This table contains calculated values of maximum gap near the Fermi level and maximum atomic spin moment for 11 point defects in crystals that contain gallium. All calculations were done in Quantum ESPRESSO using PBE.

```
crystal	crystal structure	defect	max. gap near the Fermi level (eV)	max. spin moment of an atom (μB)
Ga3InN4	P6_3mc	In vacancy, cell of 31 atoms	0.398	0.562
GaInO3	Cm	8.33% N	0.817	0.378
GaN	wurtzite	Ga interstitial, cell of 37 atoms	0.955	0.048
ScAl2Ga3N6	P31m	16.7% Pb	0.960	0.151
Al2GaP3	Cm	Al vacancy (site 4 of 4), cell of 23 atoms	1.332	0.234
AlGa2N3	P6_3mc	Ga vacancy (site 2 of 2), cell of 35 atoms	1.481	0.540
AlGa3O6	R3	8.33% N	1.597	0.574
AlGaO3	Cm	8.33% N	1.785	0.594
NaGaSi2O6	C2/c	12.5% Sb	2.088	0.154
GaAlN2	P3m1	N vacancy (next to 3 Al and 1 Ga), cell of 35 atoms	2.474	0.064
La2AlGaO6	R-3	Ge-doped, cell of 40 atoms	2.865	0.231
```

The maximum atomic spin moment ranges from 0.048 μB for the Ga interstitial in GaN to 0.594 μB for AlGaO3 with 8.33% N. A clear trend of the maximum atomic spin moment with the maximum gap near the Fermi level is not found for these crystals.